**Calculated band gaps of crystals that contain copper**

We calculated the band gaps of 8 crystals that contain copper with WC as implemented in FLEUR, and the table that follows reports the values obtained. Before these calculations, the crystal structures had been relaxed with HSE06. No calculation was needed for the mean atomic mass, which is obtained directly from the chemical formula.

\begin{tabular}{lrrr}
\hline
crystal & structure & mean atomic mass (u) & band gap (eV) \\
\hline
CuAgHgSiSe4 & I-4 & 89.5 & 0.0 \\
MgCuAgSiSe4 & I-4 & 67.5 & 0.6 \\
CaCu2S2 & P-3m1 & 46.3 & 1.0 \\
SrCuSeF & P4/nmm & 62.3 & 1.1 \\
ScCuS2 & I-42d & 43.2 & 1.1 \\
Sc2CuAgS4 & I-4 & 48.7 & 1.3 \\
AlCuO2 & R-3m & 30.6 & 1.9 \\
AlCuO2 & P6\_3/mmc & 30.6 & 1.9 \\
\hline
\end{tabular}

As a rule, though not without exceptions, the crystals with a higher mean atomic mass are those with a smaller band gap. Not all crystals follow the trend, as SrCuSeF and CaCu2S2 show. The mean atomic mass is higher for SrCuSeF (62.3 u versus 46.3 u), but the band gap of SrCuSeF, 1.1 eV, is larger than that of CaCu2S2, 1.0 eV. The band gaps obtained here with WC are likely smaller than measured ones, as is usual for this method.